**Table of volume per atom and elastic constant C12 for crystals that contain selenium**

Ran 10 crystals that contain selenium in CP2K with LDA. The table lists the resulting volume per atom and elastic constant C12.

| crystal | volume per atom (Å³) | C12 (GPa) |
|---|---|---|
| Sb2SeO2 (I4/mmm) | 16.59 | 93 |
| InCuSe2 (I-42d) | 23.64 | 58 |
| SnPb3Te3Se (P4/mmm) | 30.42 | 56 |
| Sn2TeSeS2 (P3m1) | 24.46 | 45 |
| SbAsSe3 (R3m) | 23.57 | 30 |
| Sb2Te2Se (R3m) | 29.22 | 26 |
| Y2Se3 (R-3m) | 26.46 | 25 |
| La2Se3 (R-3m) | 31.32 | 25 |
| SbAsTe2Se (R3m) | 27.38 | 24 |
| CsKSe (half-Heusler) | 41.03 | 13 |

Trend: higher elastic constant C12, smaller volume per atom. It holds for most rows, not all. One case that does not fit: SnPb3Te3Se against Y2Se3. The elastic constant C12 of SnPb3Te3Se is higher (56 GPa against 25 GPa). Its volume per atom is larger (30.42 Å³ against 26.46 Å³). The elastic constant C12 of Sb2SeO2 is the highest here, 93 GPa. That of CsKSe is the lowest, 13 GPa.